We calculated the maximum atomic spin moment and gap between filled and empty levels of 7 point defects in crystals that contain lead. The method was PBE, and the program was SIESTA. The results fill the table below. The crystal structures were relaxed beforehand with a different method, PBEsol.

\begin{tabular}{lrrrr}
\hline
crystal & crystal structure & defect & max. spin moment of an atom (μB) & gap between filled and empty levels (eV) \\
\hline
Li4PbSe2I2 & P4/mmm & 25\% Sb & 0.5 & 0.304 \\
Al2PbS4 & Cccm & H interstitial, cell of 29 atoms & 0.3 & 0.172 \\
Zr3PbO4F6 & Fm-3m & Zr vacancy, cell of 27 atoms & 0.8 & 0.066 \\
MoPbO4 & I4\_1/a & O vacancy, cell of 23 atoms & 1.4 & 0.039 \\
ZrTiPb2O6 & P4mm & middle pair of Cl dopants, cell of 30 atoms & 0.7 & 0.000 \\
PbClF & Pmmn & Se-doped, −2\% biaxial strain in the (100) plane, cell of 24 atoms & 0.4 & 0.000 \\
SnPbB2O6 & R-3 & B vacancy, cell of 39 atoms & 0.2 & 0.000 \\
\hline
\end{tabular}

The 4 crystals that contain oxygen have a mean gap between filled and empty levels of 0.026 eV. The others average 0.159 eV. There is no obvious pattern between the gap between filled and empty levels and the maximum atomic spin moment in these data.